# Calculated surface energy, work function and density of states near the Fermi level of films with (100) faces

This table summarises the surface energy, work function and density of states near the Fermi level of 11 films with (100) faces. Each value comes from a PBEsol calculation run in GPAW.

```
crystal	crystal structure	film	surface energy (J/m²)	work function (eV)	DOS within 0.2 eV of the Fermi level (states/eV per atom)
Hf4CN(100)	Cmmm	15.0 Å	2.604	3.63	0.59
TiSi(100)	Cmmm	7.3 Å	1.734	3.94	0.73
CaNi2Ge2(100)	I4/mmm	4.0 Å	1.262	4.00	0.69
LaFeGe3(100)	I4mm	4.3 Å	1.246	4.05	0.79
MnCoGe2(100)	C2/m	5.5 Å	1.907	4.31	0.61
LiIr3(100)	Imm2	6.7 Å	2.902	4.48	0.88
CoNiCu(100)	Imm2	4.9 Å	2.476	4.57	1.32
Al2CoNi(100)	P2_1	13.7 Å	2.041	4.63	0.66
CrFeAs(100)	P4/nmm	3.6 Å	1.805	4.67	0.73
NiGe(100)	Pnma	13.3 Å	2.064	4.69	0.46
Ni3Ru(100)	Pmmn	8.2 Å	2.327	5.25	1.73
```

In terms of surface energy, the extremes are LiIr3(100) (2.902 J/m²) and LaFeGe3(100) (1.246 J/m²). The work function does not appear to follow the surface energy in any consistent way here.